This table gives calculated values of density, band gap and volume per atom for 13 crystals that contain calcium. The calculations were done with rVV10 in Quantum ESPRESSO. The mean atomic mass is included for comparison. It follows from the formula rather than from the calculations.

\begin{tabular}{lrrrrr}
\hline
crystal & structure & density (g/cm³) & band gap (eV) & mean atomic mass (u) & volume per atom (Å³) \\
\hline
CaCdC2O6 & R-3 & 3.7 & 3.306 & 27 & 12.114 \\
Ca2GeSnF8 & P4mm & 4.1 & 3.740 & 35 & 14.266 \\
SrCaTe2 & P4/mmm & 4.5 & 1.544 & 96 & 35.422 \\
CaSi2 & P6/mmm & 2.6 & 0.000 & 32 & 20.804 \\
Ca3H2I4 & I4/mmm & 3.1 & 2.020 & 70 & 37.942 \\
CaSn3 & Cu3Au type & 6.0 & 0.000 & 99 & 27.368 \\
CaZnCl4 & P2/m & 2.8 & 3.362 & 41 & 24.420 \\
Rb2CaH4 & I4/mmm & 2.5 & 3.219 & 31 & 20.631 \\
CaSi2 & fluorite & 2.1 & 0.000 & 32 & 24.823 \\
CaSi2 & R-3m & 2.4 & 0.000 & 32 & 22.171 \\
CaMgC2O6 & R-3 & 2.8 & 5.000 & 18 & 10.817 \\
SrCaS2 & P4/mmm & 3.1 & 2.361 & 48 & 25.560 \\
BaCaTi2O6 & P4/mmm & 4.9 & 1.796 & 37 & 12.431 \\
\hline
\end{tabular}

Broadly speaking, where the volume per atom is larger, the mean atomic mass is higher as well. Compared with BaCaTi2O6, CaSi2 (P6/mmm) has the larger volume per atom (20.804 Å³ against 12.431 Å³), yet its mean atomic mass of 32 u is lower than the 37 u of BaCaTi2O6. The largest volume per atom in this table is that of Ca3H2I4, 37.942 Å³, while the smallest is that of CaMgC2O6, 10.817 Å³.